## Calculation results for crystals of two elements, estimated Vickers hardness, band gap and Poisson's ratio

This table holds calculated estimated Vickers hardness, band gap and Poisson's ratio for 11 crystals of two elements. The method was PBEsol, run in the unnamed code.

```
crystal,structure,estimated Vickers hardness (GPa),band gap (eV),Poisson's ratio
Sn5C3,P-43m,5.28,0.000,0.3274
Ge7Sn,Pmn2_1,5.98,0.000,0.2386
Ge7Sn,Cm,6.17,0.000,0.2307
SiC,I-4m2,6.43,0.000,0.3931
Si5Sn,P3m1,6.94,0.000,0.2562
SiGe7,P-43m,7.66,0.162,0.2115
InN,zinc blende,7.96,0.000,0.3277
Si3Ge,C2/m,8.91,0.372,0.2249
Si4Ge,C2/m,9.00,0.439,0.2257
Si13C,R3,10.31,0.591,0.2298
GaN,wurtzite,16.19,1.875,0.2612
```

Where the band gap is larger, the estimated Vickers hardness is mostly higher too. SiGe7 is an exception. Its band gap is larger than that of InN, 0.162 eV against 0.000 eV. Yet its estimated Vickers hardness is lower, 7.66 GPa against 7.96 GPa. GaN has the highest estimated Vickers hardness in the table, at 16.19 GPa. Sn5C3 has the lowest, at 5.28 GPa.